Results for crystals of space group I-4m2: volume per atom, effective electron mass and density

Below are 7 crystals of space group I-4m2 with their volume per atom, effective electron mass and density, each calculated in GPAW using PBEsol.

```
crystal    volume per atom (Å³)  electron mass (mₑ)  density (g/cm³)
Sc2GeSe4                 22.607                0.41             5.02
NbInGe2O8                11.499                1.24             5.79
RbMnCuS2                 20.182                0.86             4.41
Ga3As2P                  22.192                0.05             4.86
HfTiSi2O8                10.342                3.18             5.49
KCdCuS2                  21.448                0.20             4.32
Cd3Te2S                  30.516                0.06             5.66
```

Of all entries, Ga3As2P shows the smallest effective electron mass, 0.05 mₑ, and HfTiSi2O8 the largest effective electron mass, 3.18 mₑ. As a rule, where the effective electron mass is larger, the volume per atom is smaller. Not every pair follows the rule. The effective electron mass of Sc2GeSe4 is larger than that of Ga3As2P, 0.41 mₑ against 0.05 mₑ, yet its volume per atom, 22.607 Å³, is larger than that of Ga3As2P, 22.192 Å³.